## Ionisation energy, electron affinity, minimum direct gap and surface energy of films with (110) faces

The table covers 12 films with (110) faces. Its columns give the ionisation energy, electron affinity, minimum direct gap and surface energy, computed with PBEsol in VASP 6.6.1.

| crystal | crystal structure | film | ionisation energy (eV) | electron affinity (eV) | minimum direct gap (eV) | surface energy (J/m²) |
|---|---|---|---|---|---|---|
| BeSnP2(110) | I-42d | 5.7 Å | 5.3 | 5.2 | 0.6 | 1.03 |
| InTe(110) | C2/m | 12.4 Å | 5.2 | 5.0 | 0.6 | 0.24 |
| YN(110) | rock salt | 6.9 Å | 2.9 | 1.9 | 1.0 | 2.19 |
| MgSnAs2(110) | I-42d | 8.6 Å | 5.2 | 4.4 | 1.0 | 0.62 |
| CaTe(110) | rock salt | 20.0 Å | 4.3 | 3.1 | 1.2 | 0.69 |
| CuI(110) | zinc blende | 18.9 Å | 4.7 | 3.3 | 1.4 | 0.16 |
| LaVN2F2(110) | Imma | 8.0 Å | 5.5 | 4.0 | 1.5 | 0.60 |
| ZnSe(110) | zinc blende | 12.2 Å | 5.7 | 4.0 | 1.7 | 0.41 |
| GeSnO4(110) | I4_1md | 6.9 Å | 8.1 | 6.2 | 1.8 | 1.05 |
| MgCdTe2(110) | I-42d | 4.6 Å | 5.7 | 3.3 | 2.4 | 0.28 |
| TaNO(110) | C2/m | 7.4 Å | 6.5 | 4.1 | 2.5 | 0.89 |
| RbBr(110) | rock salt | 19.4 Å | 5.5 | 1.7 | 3.8 | 0.21 |

Here minimum direct gap and ionisation energy mostly rise together. A larger minimum direct gap usually comes with a higher ionisation energy. CaTe(110) is an exception. Its minimum direct gap is larger than that of BeSnP2(110) (1.2 eV against 0.6 eV). Yet its ionisation energy is lower: 4.3 eV against 5.3 eV. Likewise, compare RbBr(110) with GeSnO4(110). With 3.8 eV, RbBr(110) has the larger minimum direct gap, while GeSnO4(110) has 1.8 eV. Still, the ionisation energy of RbBr(110) is lower: 5.5 eV, whereas GeSnO4(110) has 8.1 eV.